**Table of change in volume per atom and distance to the site's neighbours for point defects in crystals that contain tantalum**

For 8 point defects in crystals that contain tantalum, the change in volume per atom and distance to the site's neighbours were calculated with CHGNet 0.3.0. The program used was the chgnet package. The table below shows the results.

| crystal | crystal structure | defect | change in volume (%) | mean distance to neighbours (Å) |
|---|---|---|---|---|
| Ta2O5 | Cmmm | 10% F | 1.6 | 1.981 |
| TaSiC2 | P3m1 | 11.1% Al | 0.8 | 2.006 |
| TaMo | Cmmm | 12.5% Nb | 0.8 | 2.833 |
| LaTaN2O | Fmmm | 6.25% C | 0.4 | 2.097 |
| LuTaO4 | C2/c | W-doped, cell of 24 atoms | 0.4 | 1.951 |
| TaSi4C5 | P3m1 | N-doped, cell of 40 atoms | -0.2 | 1.956 |
| TaNbMo2C2 | P3m1 | 25% N | -0.3 | 2.140 |
| TiTaNb2C4 | P4mm | V-doped, cell of 32 atoms | -1.1 | 2.181 |

Knowing the change in volume per atom of a crystal in this table does not tell us much about its distance to the site's neighbours. Of all crystals in the table, TaMo with 12.5% Nb has the largest distance to the site's neighbours and W-doped LuTaO4 the smallest.